### Table of maximum zone-centre phonon frequency without LO shift, lattice parameter a, formation energy and minimum optical phonon frequency for crystals of space group P-62m that contain antimony

For 8 crystals of space group P-62m that contain antimony, the table gives the maximum zone-centre phonon frequency without LO shift, lattice parameter a, formation energy and minimum optical phonon frequency as calculated in UPET at the PET-OMat-S level.

```
crystal,"max. phonon at Γ, no LO shift (cm⁻¹)",a (Å),formation energy (eV/atom),min. optical phonon at Γ (cm⁻¹)
Ca3Ag3SbAs2,218.1,7.40,-0.75,57.44
Mn2NiPtSb2,227.7,6.82,-0.03,-38.22
Mn2NiAuSb2,230.8,7.01,0.12,-42.76
Ba2NaLiSb2,264.5,8.45,-0.87,51.95
Li6CoSb2,377.8,7.85,-0.18,12.07
CrNiSb,234.6,6.45,0.07,50.86
MnFeSb,264.5,6.84,0.16,52.69
Mn2NiPdSb2,223.2,6.86,-0.06,-27.06
```

Compared pair by pair, the crystal whose formation energy is higher usually has the smaller lattice parameter a. The tendency does not hold for Mn2NiAuSb2 and Mn2NiPtSb2. Although Mn2NiAuSb2 has a higher formation energy (0.12 eV/atom against -0.03 eV/atom), its lattice parameter a of 7.01 Å is larger than the 6.82 Å of Mn2NiPtSb2. Of all entries, Ba2NaLiSb2 has the largest lattice parameter a (8.45 Å) and CrNiSb the smallest lattice parameter a (6.45 Å). For the 4 entries that contain nickel, the mean lattice parameter a comes to 6.79 Å. The other entries average 7.63 Å.

Read a negative phonon frequency in this table as an imaginary one. An imaginary frequency means that this form of the structure is not stable.